# Computed mean nearest-neighbour distance and surface energy of films with (110) faces that contain molybdenum

In the following table you will find 12 films with (110) faces that contain molybdenum together with their mean nearest-neighbour distance and surface energy. All of these numbers were calculated with PBEsol in VASP.

| crystal | crystal structure | film | mean nearest-neighbour distance (Å) | surface energy (J/m²) |
|---|---|---|---|---|
| MoAs(110) | I4_1md | 4.7 Å | 2.5027 | 1.51 |
| NiMoSi(110) | half-Heusler | 3.9 Å | 2.3285 | 1.96 |
| TiMo(110) | CsCl type | 8.8 Å | 2.6227 | 2.26 |
| CoMoSi(110) | half-Heusler | 3.9 Å | 2.2480 | 2.37 |
| Ni2Mo(110) | Immm | 4.2 Å | 2.4450 | 2.46 |
| W2MoSi6(110) | I4/mmm | 6.8 Å | 2.5381 | 2.50 |
| FePt2Mo(110) | P4/mmm | 7.7 Å | 2.5894 | 2.72 |
| V2RuMo(110) | Heusler | 4.2 Å | 2.4231 | 2.96 |
| TaNbMo2(110) | Heusler | 6.8 Å | 2.7277 | 3.01 |
| MoB(110) | I4_1/amd | 5.5 Å | 2.0391 | 3.14 |
| WMo6(110) | C2/m | 8.6 Å | 2.5879 | 3.37 |
| W2Mo3(110) | C2/m | 12.6 Å | 2.6209 | 3.68 |

Of all the crystals here, W2Mo3(110) has the highest surface energy (3.68 J/m²), while MoAs(110) has the lowest (1.51 J/m²). There is no clear tendency linking the mean nearest-neighbour distances and the surface energies of these crystals. Compare TiMo(110) with W2Mo3(110). With 2.6227 Å and 2.6209 Å, the two are almost alike in mean nearest-neighbour distance, yet the surface energy is 2.26 J/m² for TiMo(110) and 3.68 J/m² for W2Mo3(110).